### Sheets that contain bismuth and their mean nearest-neighbour distance and band gap

Listed here are 8 sheets that contain bismuth with their mean nearest-neighbour distance and band gap. All values were calculated with vdW-DF-cx in SIESTA.

| crystal | form | mean nearest-neighbour distance (Å) | band gap (eV) |
|---|---|---|---|
| In2BiSb | 2 layers | 3.03 | 0.000 |
| GeBi2Te4 | 2 layers | 3.05 | 0.677 |
| MnBi2Te4 | 2 layers | 3.00 | 0.714 |
| Bi2TeSe2 | parallel, Se over Te | 2.97 | 0.745 |
| SnBiSbTe4 | single layer | 3.09 | 0.806 |
| BiSbSe3 | single layer | 2.88 | 0.811 |
| YBi2SbS6 | single layer | 2.70 | 1.128 |
| BiSbBr6 | 2 layers | 2.86 | 2.452 |

The mean nearest-neighbour distance ranges from 2.70 Å for YBi2SbS6 to 3.09 Å for SnBiSbTe4. Where the mean nearest-neighbour distance is larger, the band gap is in most cases smaller. One case against the tendency: SnBiSbTe4, with a larger mean nearest-neighbour distance than In2BiSb (3.09 Å against 3.03 Å), has a band gap of 0.806 eV, which is larger than the 0.000 eV of In2BiSb.